## Outward shift of the neighbours, defect formation energy and maximum shift of a host atom for a set of point defects in crystals that contain arsenic

Listed below are 8 point defects in crystals that contain arsenic together with their outward shift of the neighbours, defect formation energy and maximum shift of a host atom, as calculated in the unnamed code at the r2SCAN level.

```
crystal	crystal structure	defect	mean outward shift of neighbours (Å)	defect formation energy (eV)	max. shift of a host atom (Å)
AlGaAsN	P3m1	Ga-on-Al antisite, cell of 36 atoms	0.0	0.74	0.03
ZrHfSbAs	P6_3mc	Sb-on-As antisite, cell of 32 atoms	0.1	1.61	0.15
BaPd2As2	P4/mmm	As-on-Pd antisite, cell of 30 atoms	0.2	1.49	0.18
Ga3InAs4	P-43m	In vacancy, cell of 31 atoms	-0.2	3.62	0.25
In4AsP3	P-43m	As vacancy, cell of 31 atoms	-0.3	3.16	0.27
In4As2PN	R3m	As vacancy (site 1 of 2), cell of 31 atoms	-0.2	2.03	0.29
Li3AsO4	Pmn2_1	O vacancy (site 3 of 3), cell of 31 atoms	-0.2	3.44	0.31
In2SbAs	P-4m2	As vacancy, cell of 31 atoms	-0.3	2.96	0.31
```

There is a tendency, rather than a strict rule, for a higher defect formation energy to accompany a smaller outward shift of the neighbours. The trend does not hold for the In vacancy in Ga3InAs4 and the As vacancy in In2SbAs. Although the defect formation energy of the In vacancy in Ga3InAs4 is higher (3.62 eV against 2.96 eV), its outward shift of the neighbours of -0.2 Å is larger than the -0.3 Å of the As vacancy in In2SbAs. Here the defects carry no charge, and the energies assume that atoms are exchanged with the pure elements.